Below you will find density and mean nearest-neighbour distance of 8 crystals that contain silicon. The numbers come from MACE-MPA-0 calculations run in MACE 0.3.16. The mean atomic mass in the table is not a calculated result. It follows directly from the formula.

| crystal | density (g/cm³) | mean atomic mass (u) | mean nearest-neighbour distance (Å) |
|---|---|---|---|
| ZrHfSiGe (Pm) | 8.57 | 92.6 | 2.62 |
| TiVSi2 (Pmm2) | 4.70 | 38.7 | 2.55 |
| Si5Sn3 (Amm2) | 4.02 | 62.1 | 2.48 |
| Ti4Al3Si5 (Cm) | 3.86 | 34.4 | 2.56 |
| ZrSiO4 (P2_1/c) | 4.89 | 30.6 | 1.84 |
| TiSi3O8 (R-3m) | 1.90 | 21.7 | 1.63 |
| LaCu2Si2 (I4/mmm) | 6.20 | 64.4 | 2.58 |
| Mg4SiGe2SnN8 (P1) | 4.20 | 31.3 | 1.91 |

For mean nearest-neighbour distance, the range runs from 1.63 Å for TiSi3O8 up to 2.62 Å for ZrHfSiGe. In most cases a larger mean nearest-neighbour distance goes along with a higher mean atomic mass. Compare Ti4Al3Si5 with Si5Sn3: Ti4Al3Si5 has the larger mean nearest-neighbour distance, 2.56 Å against 2.48 Å, and still its mean atomic mass is lower, 34.4 u against 62.1 u.